I ran HSE06 calculations in VASP on 7 crystals of space group Cc, and the table below collects their minimum direct gaps. Structures had been relaxed with PBE prior to these runs. Unlike the other columns, the mean atomic mass follows from the formula alone.

```
crystal  mean atomic mass (u)  minimum direct gap (eV)
SiO2                    20.03                     7.33
TiSiO4                  23.32                     5.57
SiGeO4                  27.45                     6.11
ZrSiN2O                 32.66                     4.64
SnSiO4                  35.13                     4.58
TiWO5                   44.53                     3.28
BaSbCl                  98.18                     1.09
```

As a rule, the mean atomic mass is lower where the minimum direct gap is larger, with some exceptions. I note an exception in SiGeO4 and TiSiO4. The minimum direct gap is 6.11 eV for SiGeO4 and 5.57 eV for TiSiO4, and the mean atomic mass is 27.45 u and 23.32 u, so the mean atomic mass of SiGeO4 is higher. Of all entries, SiO2 shows the largest minimum direct gap, 7.33 eV. At the other end is BaSbCl, with 1.09 eV.